This table holds the mean nearest-neighbour distance and lattice parameter c of 17 crystals of the WC type. The numbers come from MACE-MPA-0 calculations run in MACE 0.3.16. The column with mean atomic mass is not a result of the calculations. It follows directly from the formula.

```
crystal	mean nearest-neighbour distance (Å)	mean atomic mass (u)	c (Å)
InSb	3.373	118.29	5.604
NbRu	2.760	96.99	4.384
NbC	2.286	52.46	2.908
MnNi	2.491	56.82	4.081
BP	2.219	20.89	2.789
RuMo	2.737	98.51	4.428
WC	2.192	97.93	2.874
RuW	2.749	142.45	4.441
AlCo	2.459	42.96	3.783
NbP	2.518	61.94	3.307
TiCo	2.561	53.40	3.961
LuZr	3.309	133.10	5.377
ZrTe	2.899	109.41	3.865
TiAl	2.840	37.42	4.610
AlAg	2.800	67.43	4.432
GeS	2.753	52.34	3.518
MoAs	2.538	85.44	3.282
```

As a rule, a larger mean nearest-neighbour distance comes with a larger lattice parameter c. There may be exceptions. Compare ZrTe (mean nearest-neighbour distance 2.899 Å, lattice parameter c 3.865 Å) with RuW (mean nearest-neighbour distance 2.749 Å, lattice parameter c 4.441 Å). ZrTe has the larger mean nearest-neighbour distance, yet the smaller lattice parameter c.